For this table we took 16 crystals that contain oxygen and ran PBE calculations in GPAW 26.7.0 to get their effective electron mass and minimum direct gap. The structures we used had already been relaxed with r2SCAN, a different method from the one used here. The mean atomic mass in the table was not a calculated result. It followed directly from the formula.

| crystal | structure | electron mass (mₑ) | mean atomic mass (u) | minimum direct gap (eV) |
|---|---|---|---|---|
| Pb3As2O8 | C2 | 1.24 | 69 | 3.45 |
| ZrGeO4 | P2_1 | 0.55 | 38 | 3.23 |
| ZrTiGe2O6 | I4mm | 0.46 | 38 | 2.66 |
| Si3CO8 | P3 | 3.66 | 19 | 6.39 |
| Ba2ZrPbO6 | Fm-3m | 0.38 | 67 | 2.39 |
| LaAgO2 | R-3m | 0.75 | 70 | 3.13 |
| Ba2TiPbO6 | P4/mmm | 0.30 | 63 | 1.32 |
| SiGeO4 | Imm2 | 0.75 | 27 | 4.38 |
| Si3SnO8 | P3 | 1.18 | 28 | 3.64 |
| ZnSnO3 | R3c | 0.20 | 46 | 1.38 |
| SnSiO4 | I-4 | 0.60 | 35 | 3.61 |
| SnSiO4 | Pmma | 0.55 | 35 | 2.28 |
| BaSrHfGeO6 | F-43m | 0.45 | 57 | 4.33 |
| PbSbAsO6 | P312 | 0.35 | 56 | 2.55 |
| SrZrAl2O6 | P4/mmm | 0.62 | 33 | 2.33 |
| TiSi3O8 | P3 | 3.94 | 22 | 4.23 |

When we lined up effective electron mass against minimum direct gap, the crystals with a larger effective electron mass mostly had a larger minimum direct gap too, though not in every case. An exception we marked was LaAgO2. Its effective electron mass of 0.75 mₑ was larger than the 0.45 mₑ of BaSrHfGeO6, but its minimum direct gap of 3.13 eV came out smaller than the 4.33 eV of BaSrHfGeO6.

The largest effective electron mass in the table belonged to TiSi3O8 (3.94 mₑ), and the smallest effective electron mass belonged to ZnSnO3 (0.20 mₑ). Averaged over the 6 crystals that contain silicon, the effective electron mass came to 1.78 mₑ, and over the rest to 0.53 mₑ.